### Computed Young's modulus, mean nearest-neighbour distance, elastic constant C44 and elastic constant C12 for crystals that contain lanthanum

The table lists the calculated Young's modulus, mean nearest-neighbour distance, elastic constant C44 and elastic constant C12 of 17 crystals that contain lanthanum, obtained at the PET-OMat-S level with UPET.

```
crystal             Young's modulus (GPa)  mean nearest-neighbour distance (Å)  C44 (GPa)  C12 (GPa)
LiLaSb2O7 (I-4m2)                   115.0                                 2.06      34.24          5
RbLi4La (P6/mmm)                     13.7                                 3.31       4.51          7
KLaTeS (R3m)                         44.0                                 3.12      16.58         19
LaNdCrGa6 (F-43m)                    75.8                                 2.67      17.42         29
La3Sn (Cu3Au type)                   54.8                                 3.57      28.28         34
LaZn (CsCl type)                     46.8                                 3.26      32.79         39
LaCeFe2Ge2 (P4mm)                    63.7                                 2.60       6.64         46
La2ZnPd (P4/mmm)                     31.6                                 3.21       7.35         46
LaNiAg (P-62m)                       62.5                                 2.82      30.63         50
CsLaSn2S6 (P4/mmm)                   60.6                                 2.73      19.06         51
NaLaCu10 (P6/mmm)                    97.3                                 2.56      40.37         63
LaNbC2 (R-3m)                       260.9                                 2.38     116.17         86
La2MnFeO6 (Fm-3m)                   138.9                                 2.12      86.70         96
LaPd3Pt2 (P6/mmm)                   130.3                                 2.79      53.81        117
La2V2O7 (Fd-3m)                     176.3                                 2.07      64.60        122
La2MnCoO6 (R-3)                     161.3                                 2.04      59.41        129
LaTiSO2 (P4/mmm)                    123.2                                 2.25      14.31        150
```

Crystals with a larger mean nearest-neighbour distance mostly had a lower Young's modulus. Not every pair followed this tendency. LaNbC2 had the larger mean nearest-neighbour distance (2.38 Å against 2.06 Å for LiLaSb2O7), yet its Young's modulus was higher: 260.9 GPa against 115.0 GPa. For the 5 crystals that contain oxygen, the average Young's modulus was 142.9 GPa. The remaining crystals averaged 78.5 GPa. Among these crystals, LaNbC2 had the highest Young's modulus, at 260.9 GPa, and RbLi4La the lowest, at 13.7 GPa.